Calculated lattice parameter a and elastic constant C13 of crystals of space group P-6 that contain carbon

My calculations with PET-OMAD-S in UPET gave the lattice parameter a and elastic constant C13 of the 7 crystals of space group P-6 that contain carbon shown in the table.

| crystal | a (Å) | C13 (GPa) |
|---|---|---|
| TaVC2 | 5.1213 | 149 |
| TaNb2V3C6 | 5.1233 | 143 |
| Ta2NbV3C6 | 5.1233 | 145 |
| NbVC2 | 5.1247 | 142 |
| Ta3V2WC6 | 5.1548 | 149 |
| Ta3VW2C6 | 5.2044 | 143 |
| TaNbC2 | 5.3065 | 149 |

The lattice parameter a ranges from 5.1213 Å for TaVC2 to 5.3065 Å for TaNbC2. Comparing the lattice parameter a with the elastic constant C13, I did not see a consistent pattern in these crystals.